The values of bulk modulus and Young's modulus shown here for 12 crystals of space group I4mm were obtained from calculations with PBEsol, run in VASP.

```
crystal	bulk modulus (GPa)	Young's modulus (GPa)
Hf2MoC2N	290.8	455.6
NiCuRu	231.0	247.5
AlCoRu	214.2	271.2
Y2Sc4InN7	185.1	311.3
Al3CuRu	154.1	207.1
Zr3HfSi4S4	140.7	227.7
AlInO2	110.3	101.3
CdSnO2	85.1	59.2
Na2TlAgO2	39.6	28.3
Cs2InAgBrCl5	31.6	31.8
K4Mg4SbAs3	27.1	43.7
CsRb3I2Br2	14.8	20.2
```

As a rule, though not without exceptions, the bulk modulus is higher for crystals whose Young's modulus is higher. A departure from this pattern is seen for Y2Sc4InN7 and NiCuRu. Their Young's moduli are 311.3 GPa and 247.5 GPa, so Y2Sc4InN7 has the higher Young's modulus, but the bulk moduli are 185.1 GPa and 231.0 GPa, so the bulk modulus of Y2Sc4InN7 is lower. The highest Young's modulus in the table belongs to Hf2MoC2N (455.6 GPa), the lowest to CsRb3I2Br2 (20.2 GPa).